## Calculated maximum shift of a host atom and defect formation energy for point defects in crystals that contain potassium

Each row is one of 7 point defects in crystals that contain potassium, with its calculated maximum shift of a host atom and defect formation energy. The method was r2SCAN, and the program was GPAW.

<table>
<tr><th>crystal</th><th>crystal structure</th><th>defect</th><th>max. shift of a host atom (Å)</th><th>defect formation energy (eV)</th></tr>
<tr><td>KLi2PS4</td><td>I-42m</td><td>Li-on-P antisite, cell of 32 atoms</td><td>0.923</td><td>2.98</td></tr>
<tr><td>K2SiF6</td><td>Fm-3m</td><td>K vacancy, cell of 35 atoms</td><td>0.086</td><td>7.88</td></tr>
<tr><td>KMgF3</td><td>cubic perovskite</td><td>K vacancy, cell of 39 atoms</td><td>0.087</td><td>7.41</td></tr>
<tr><td>K2Te</td><td>antifluorite</td><td>K vacancy, cell of 23 atoms</td><td>0.128</td><td>3.03</td></tr>
<tr><td>K4ZnP2</td><td>R-3m</td><td>Zn vacancy, cell of 27 atoms</td><td>1.709</td><td>2.07</td></tr>
<tr><td>KInTe2</td><td>I4/mcm</td><td>Te vacancy, cell of 31 atoms</td><td>0.367</td><td>2.22</td></tr>
<tr><td>KH</td><td>rock salt</td><td>K interstitial, cell of 33 atoms</td><td>0.573</td><td>3.49</td></tr>
</table>

At the top for maximum shift of a host atom stands the Zn vacancy in K4ZnP2, with 1.709 Å. At the bottom stands the K vacancy in K2SiF6, with 0.086 Å. Sort the rows by maximum shift of a host atom, and the defect formation energy mostly falls. Compare the Li-on-P antisite in KLi2PS4 with the Te vacancy in KInTe2. The maximum shift of a host atom is 0.923 Å for the Li-on-P antisite in KLi2PS4 and 0.367 Å for the Te vacancy in KInTe2. The defect formation energy is 2.98 eV and 2.22 eV. So the Li-on-P antisite in KLi2PS4 has the larger maximum shift of a host atom and yet the higher defect formation energy. Neutral defects only. Each energy assumes atoms are exchanged with the pure elements.